# Crystals that contain copper and their calculated density of states near the Fermi level, Fermi velocity and formation energy

For 11 crystals that contain copper, the table gives the density of states near the Fermi level, Fermi velocity and formation energy. These are calculated values, obtained with LDA in SIESTA.

<table>
<tr><th>crystal</th><th>DOS within 0.2 eV of the Fermi level (states/eV per atom)</th><th>mean Fermi velocity (×10⁵ m/s)</th><th>formation energy (eV/atom)</th></tr>
<tr><td>Ga2Cu (P4/mmm)</td><td>0.316</td><td>11.16</td><td>0.05</td></tr>
<tr><td>TiCu (WC type)</td><td>0.973</td><td>3.14</td><td>0.09</td></tr>
<tr><td>CuW (P4/nmm)</td><td>0.506</td><td>4.11</td><td>0.36</td></tr>
<tr><td>CuSe (Pmmn)</td><td>0.397</td><td>5.66</td><td>−0.01</td></tr>
<tr><td>Al2CuAg (P2/m)</td><td>0.310</td><td>8.86</td><td>−0.07</td></tr>
<tr><td>AlCu (P4/nmm)</td><td>0.219</td><td>9.79</td><td>−0.16</td></tr>
<tr><td>Al2CuRh (Heusler)</td><td>0.341</td><td>8.64</td><td>−0.65</td></tr>
<tr><td>CdCuO2 (P-4m2)</td><td>0.232</td><td>5.00</td><td>−0.98</td></tr>
<tr><td>CuPbSe2 (P4/mmm)</td><td>0.569</td><td>5.41</td><td>−0.02</td></tr>
<tr><td>GaNiCu (P3m1)</td><td>0.542</td><td>4.92</td><td>−0.04</td></tr>
<tr><td>Al2CoCu (Heusler)</td><td>0.490</td><td>5.75</td><td>−0.42</td></tr>
</table>

The density of states near the Fermi level is highest for TiCu, at 0.973 states/eV per atom, and lowest for AlCu, at 0.219 states/eV per atom. If we compare two crystals, the one with the higher density of states near the Fermi level will in most cases have the lower Fermi velocity. Al2CuRh and CdCuO2 go against this. Although Al2CuRh has the higher density of states near the Fermi level of the two (0.341 states/eV per atom and 0.232 states/eV per atom), its Fermi velocity of 8.64 ×10⁵ m/s is higher than the 5.00 ×10⁵ m/s of CdCuO2. CuPbSe2 and CuW also go against the tendency. Although CuPbSe2 has the higher density of states near the Fermi level (0.569 states/eV per atom compared with 0.506 states/eV per atom), its Fermi velocity (5.41 ×10⁵ m/s) is higher than that of CuW (4.11 ×10⁵ m/s).